## Mean nearest-neighbour distance, density and formation energy of crystals that contain tellurium

The mean nearest-neighbour distance, density and formation energy given here for 12 crystals that contain tellurium come from PBEsol calculations in GPAW.

| crystal | structure | mean nearest-neighbour distance (Å) | density (g/cm³) | formation energy (eV/atom) |
|---|---|---|---|---|
| ZnCdHg2Te4 | P-42m | 2.705 | 7.0 | -0.272 |
| Hf4Si4TeS3 | I4mm | 2.600 | 8.1 | -1.086 |
| TaWTe4 | Pmn2_1 | 2.750 | 9.7 | -0.250 |
| MgMn3Cd2Te6 | P4/mmm | 2.894 | 6.6 | -0.140 |
| TlMo3Te3 | P6_3/m | 2.830 | 8.3 | -0.273 |
| CdSn4Te5 | I4 | 3.060 | 6.8 | -0.275 |
| Cd2Hg2Te2SeS | Pmm2 | 2.644 | 6.8 | -0.319 |
| RbHfAgTe3 | P2_1/m | 2.932 | 6.7 | -0.754 |
| TaBiTe4 | Pmn2_1 | 2.811 | 8.1 | -0.165 |
| Ti2Te2O | P-6m2 | 2.430 | 6.3 | -1.275 |
| NaAgB2Te4 | I422 | 2.461 | 6.2 | 0.101 |
| ZrTe | NiAs type | 2.892 | 7.9 | -0.955 |

TaWTe4 has the highest density in the table (9.7 g/cm³), NaAgB2Te4 the lowest density (6.2 g/cm³). The density shows no clear dependence on the mean nearest-neighbour distance in these data.